## Formation energy, effective electron mass, minimum optical phonon frequency and refractive index for a set of crystals of space group P6_3/mmc that contain oxygen

For 7 crystals of space group P6_3/mmc that contain oxygen I computed the formation energy, effective electron mass, minimum optical phonon frequency and refractive index with r2SCAN in the unnamed code, and the results are collected in the table below.

| crystal | formation energy (eV/atom) | electron mass (mₑ) | min. optical phonon at Γ (cm⁻¹) | long-wavelength refractive index |
|---|---|---|---|---|
| LiScO2 | -3.08 | 0.6 | -131 | 1.86 |
| RbScO2 | -2.66 | 0.7 | -108 | 1.91 |
| LaCuO2 | -2.50 | 0.9 | 30 | 2.14 |
| Zn2AlInO5 | -2.14 | 0.3 | 31 | 1.95 |
| NaTaO2 | -2.44 | 1.2 | 60 | 2.64 |
| LiNbO2 | -2.61 | 1.7 | 71 | 2.87 |
| GaInO3 | -1.97 | 0.2 | 87 | 2.02 |

Looking at the refractive index, the extremes are LiNbO2 at 2.87 and LiScO2 at 1.86. As a rough rule in this table, the minimum optical phonon frequency is higher for crystals whose refractive index is higher, although not every pair follows it. One pair that goes against the trend is NaTaO2 and GaInO3. The refractive index is 2.64 for NaTaO2 and 2.02 for GaInO3, while the minimum optical phonon frequency is 60 cm⁻¹ and 87 cm⁻¹, so the minimum optical phonon frequency of NaTaO2 is lower despite its higher refractive index. Keep in mind that a negative value in this phonon table is really an imaginary frequency. An imaginary frequency indicates that the structure is unstable in this form.